The table lists the formation energy and band gap of 9 crystals that contain zinc, calculated with PBE in Quantum ESPRESSO 7.5. The band gaps from PBE are typically underestimated compared with measurements.

```json
[
  {"crystal": "SrLaNbZnO6", "structure": "F-43m", "formation energy (eV/atom)": -2.658, "band gap (eV)": 2.7},
  {"crystal": "Mg3Zn5O8", "structure": "C2", "formation energy (eV/atom)": -1.855, "band gap (eV)": 1.7},
  {"crystal": "ZnSn3Te3Se", "structure": "R3m", "formation energy (eV/atom)": -0.233, "band gap (eV)": 0.3},
  {"crystal": "Mg3Zn2CdO6", "structure": "Cm", "formation energy (eV/atom)": -1.934, "band gap (eV)": 1.4},
  {"crystal": "ZnHgSeS", "structure": "P3m1", "formation energy (eV/atom)": -0.414, "band gap (eV)": 0.0},
  {"crystal": "ZnGa2Cd2GeO8", "structure": "Cm", "formation energy (eV/atom)": -1.420, "band gap (eV)": 0.6},
  {"crystal": "MgZn3O4", "structure": "R-3m", "formation energy (eV/atom)": -1.625, "band gap (eV)": 1.4},
  {"crystal": "ZnSn2Se3", "structure": "P-3m1", "formation energy (eV/atom)": -0.391, "band gap (eV)": 0.0},
  {"crystal": "Mg2Zn2CdCuO6", "structure": "Cm", "formation energy (eV/atom)": -1.538, "band gap (eV)": 0.0}
]
```

For most crystals, the larger the band gap, the lower the formation energy. The trend does not always hold. ZnSn3Te3Se has a larger band gap than ZnHgSeS (0.3 eV against 0.0 eV), yet its formation energy is higher: -0.233 eV/atom compared with -0.414 eV/atom. Crystals that contain selenium, 3 in number, average 0.1 eV in band gap, compared with 1.3 eV for the rest.